## Computed band gap, effective electron mass and volume per atom of crystals of four elements

Here we gather the calculated band gap, effective electron mass and volume per atom of 12 crystals of four elements. Every value was obtained with r2SCAN+rVV10 using the unnamed code.

```
crystal	structure	band gap (eV)	electron mass (mₑ)	volume per atom (Å³)
NbPb2BiO6	Amm2	1.85	0.56	16.5
GeBi3SbSe7	P3m1	0.51	0.17	27.4
TaNbAl2O8	Cm	3.48	2.67	11.8
Ba2TiPbO6	Fm-3m	2.05	0.37	14.0
MgHfGe2O5	P3m1	1.28	0.67	15.0
ScIn2Cu3O6	C2/m	1.40	0.62	13.3
ZrTi3Ni4Ge4	P-43m	0.76	0.87	15.2
HfGe5N4O6	Cm	1.96	0.29	11.1
Ba2ZrPbO6	Fm-3m	2.90	0.38	15.1
AlGaAg2S4	Aem2	1.03	0.21	21.3
Ga3SbAsP	Imm2	0.71	0.07	23.5
La2BeSb2S	P-6m2	0.40	0.54	34.3
```

As a tendency, the crystals whose band gap is larger show a smaller volume per atom, even if a few do not fit. Compare Ba2ZrPbO6 with ScIn2Cu3O6: Ba2ZrPbO6 has the larger band gap, 2.90 eV against 1.40 eV, while its volume per atom of 15.1 Å³ is larger than the 13.3 Å³ of ScIn2Cu3O6.

The band gap ranges from 0.40 eV for La2BeSb2S up to 3.48 eV for TaNbAl2O8, so these two crystals mark the smallest and the largest band gap in the table. Averaged over the 7 crystals that contain oxygen, the band gap comes to 2.13 eV. The remaining crystals give a mean of 0.68 eV.